This table covers 8 crystals with the Heusler structure. For each crystal it gives lattice parameter a, Fermi velocity, maximum zone-centre phonon frequency without LO shift and minimum optical phonon frequency. The values come from r2SCAN calculations run in the unnamed code.

| crystal | a (Å) | mean Fermi velocity (×10⁵ m/s) | max. phonon at Γ, no LO shift (cm⁻¹) | min. optical phonon at Γ (cm⁻¹) |
|---|---|---|---|---|
| ScZn2Au | 6.3575 | 6.92 | 249.33 | 112.3 |
| TaNb2W | 6.5231 | 6.31 | 218.03 | 142.3 |
| MnRu2Ge | 5.9670 | 3.39 | 263.38 | 193.2 |
| AlCu2Au | 6.0308 | 13.06 | 240.20 | 152.8 |
| TaCu2W | 6.1071 | 3.08 | 178.52 | 111.2 |
| MnAlCu2 | 5.9095 | 8.38 | 283.62 | 149.6 |
| CrCo2Ge | 5.6878 | 2.83 | 276.08 | 223.2 |
| NaSrIn2 | 7.8091 | 9.02 | 148.79 | 53.7 |

Crystals with a larger lattice parameter a mostly have a lower maximum zone-centre phonon frequency without LO shift. Compare ScZn2Au with AlCu2Au. The lattice parameter a is 6.3575 Å for ScZn2Au and 6.0308 Å for AlCu2Au, so it is larger for ScZn2Au. The maximum zone-centre phonon frequency without LO shift is 249.33 cm⁻¹ for ScZn2Au and 240.20 cm⁻¹ for AlCu2Au, which is higher for ScZn2Au. The lattice parameter a is largest for NaSrIn2 (7.8091 Å) and smallest for CrCo2Ge (5.6878 Å). For AlCu2Au the lattice parameter a is 6.0308 Å, and for TaCu2W it is 6.1071 Å. These are close. The maximum zone-centre phonon frequency without LO shift is 240.20 cm⁻¹ and 178.52 cm⁻¹, which is a clear difference.